Here we look at 8 crystals of space group P-42m. For each of them the table gives the Debye temperature and elastic constant C12, calculated with PET-OMAD-S in UPET.

| crystal | elastic Debye temperature (K) | C12 (GPa) |
|---|---|---|
| B4AsPN2 | 993.33 | 111 |
| Al4SbAsN2 | 358.98 | 60 |
| Al2HgTe4 | 168.19 | 34 |
| Al4AsPN2 | 595.40 | 85 |
| Cu2HgI4 | 128.04 | 20 |
| In4AsPN2 | 301.91 | 70 |
| Ga4AsPN2 | 462.44 | 87 |
| Al4SbAsP2 | 383.51 | 54 |

Crystals with a higher Debye temperature tend to have a higher elastic constant C12 as well. We should not read too much into this tendency. For Al4SbAsP2 the Debye temperature is 383.51 K and for In4AsPN2 it is 301.91 K, so Al4SbAsP2 has the higher Debye temperature. Its elastic constant C12, however, is lower, at 54 GPa against 70 GPa. On average, the Debye temperature is 547.32 K for the 5 crystals that contain phosphorus and 218.40 K for the rest. The Debye temperature of B4AsPN2, 993.33 K, is the highest in the table, while that of Cu2HgI4, 128.04 K, is the lowest.